**Computed values of defect formation energy, outward shift of the neighbours, maximum gap near the Fermi level and maximum shift of a host atom in aluminium vacancies**

The workflow computed defect formation energy, outward shift of the neighbours, maximum gap near the Fermi level and maximum shift of a host atom for 8 aluminium vacancies. It used LDA as the method and GPAW as the program. The results are collected in the following table.

| crystal | crystal structure | defect | defect formation energy (eV) | mean outward shift of neighbours (Å) | max. gap near the Fermi level (eV) | max. shift of a host atom (Å) |
|---|---|---|---|---|---|---|
| LiAlSe2 | R-3m | Al vacancy, cell of 27 atoms | 4.58 | 0.080 | 1.54 | 0.081 |
| GaAlAs2 | Cm | Al vacancy (site 2 of 3), cell of 23 atoms | 3.74 | −0.192 | 0.70 | 0.278 |
| Al2GaInS6 | R3 | Al vacancy (site 2 of 2), cell of 29 atoms | 5.97 | 0.035 | 1.32 | 0.292 |
| Al4Ga2As3P3 | Pm | Al vacancy (site 2 of 4), cell of 23 atoms | 4.03 | −0.183 | 0.99 | 0.293 |
| Al6As5P | P3m1 | Al vacancy (site 1 of 6), cell of 35 atoms | 4.01 | −0.276 | 0.66 | 0.296 |
| Al3As2P | I-4m2 | Al vacancy (next to 4 As), cell of 29 atoms | 4.31 | −0.289 | 1.05 | 0.304 |
| AlAs | wurtzite | Al vacancy, cell of 47 atoms | 3.30 | −0.272 | 1.43 | 0.306 |
| Al3Ga4As7 | Cm | Al vacancy (site 1 of 3), cell of 27 atoms | 3.77 | −0.296 | 0.78 | 0.389 |

The maximum shift of a host atom ranges from 0.081 Å for the Al vacancy in LiAlSe2 to 0.389 Å for the Al vacancy in Al3Ga4As7. Crystals with a larger maximum shift of a host atom mostly have a smaller outward shift of the neighbours. Compare the Al vacancy in Al2GaInS6 with the Al vacancy in GaAlAs2. The maximum shift of a host atom is 0.292 Å for the Al vacancy in Al2GaInS6 and 0.278 Å for the Al vacancy in GaAlAs2, so it is larger for the Al vacancy in Al2GaInS6. The outward shift of the neighbours is 0.035 Å for the Al vacancy in Al2GaInS6 and −0.192 Å for the Al vacancy in GaAlAs2, which is larger for the Al vacancy in Al2GaInS6. Compare the Al vacancy in Al2GaInS6 with the Al vacancy in Al6As5P. Their maximum shift of a host atom values, 0.292 Å and 0.296 Å, are nearly the same. Their outward shift of the neighbours values, 0.035 Å and −0.276 Å, are clearly different.

All defects are treated as neutral. The defect energies assume that atoms are exchanged with the pure elements.